# Calculated values of density and volume per atom for crystals of space group P2_1/c that contain oxygen

The table lists 11 crystals of space group P2_1/c that contain oxygen together with their density and volume per atom, calculated with SevenNet-l3i5 in SevenNet.

| crystal | density (g/cm³) | volume per atom (Å³) |
|---|---|---|
| TiO2 | 4.45 | 9.94 |
| GeSnO4 | 6.91 | 10.23 |
| Ba2CoH6O6 | 4.34 | 11.10 |
| ZrGeO4 | 5.51 | 11.44 |
| ZrO2 | 5.57 | 12.24 |
| HfNbO4 | 7.39 | 12.56 |
| HfSnO4 | 7.88 | 12.68 |
| ZrHfO4 | 7.09 | 13.03 |
| GeSe2O6 | 4.29 | 14.03 |
| TiSe2O6 | 3.69 | 15.09 |
| Ba2Bi2O5 | 7.14 | 19.97 |

For the crystals in the table, the density does not follow the volume per atom in any evident way. Density is obtained as the mean atomic mass over the volume per atom. If the former is expressed in u and the latter in Å³, multiplication by 1.6605 converts the result to g/cm³. The highest density in the table belongs to HfSnO4, with 7.88 g/cm³, and the lowest to TiSe2O6, with 3.69 g/cm³.